Set: 10 crystals that contain antimony. Quantities: volume per atom and estimated Vickers hardness. Source: MACE-MPA-0 calculations in MACE 0.3.16.

```
crystal,structure,volume per atom (Å³),estimated Vickers hardness (GPa)
In6Sb5As,Cm,35.016,3
In2SbAs,P-4m2,32.837,3
AlIn2Sb3,I-4m2,33.845,3
AlGaIn2Sb4,Pmm2,32.836,3
GaInSb2,R3m,32.966,3
GaIn3SbAs2P,Pm,28.745,3
AlSb,Pa-3,27.781,3
Al4InSbAs4,Imm2,25.687,4
Al4Sb2AsP,I-4,25.398,5
Al5SbP4,I-4,22.203,6
```

A higher estimated Vickers hardness usually goes with a smaller volume per atom in this table. Among the 7 crystals that contain indium, the mean volume per atom is 31.705 Å³. Among the others it is 25.127 Å³.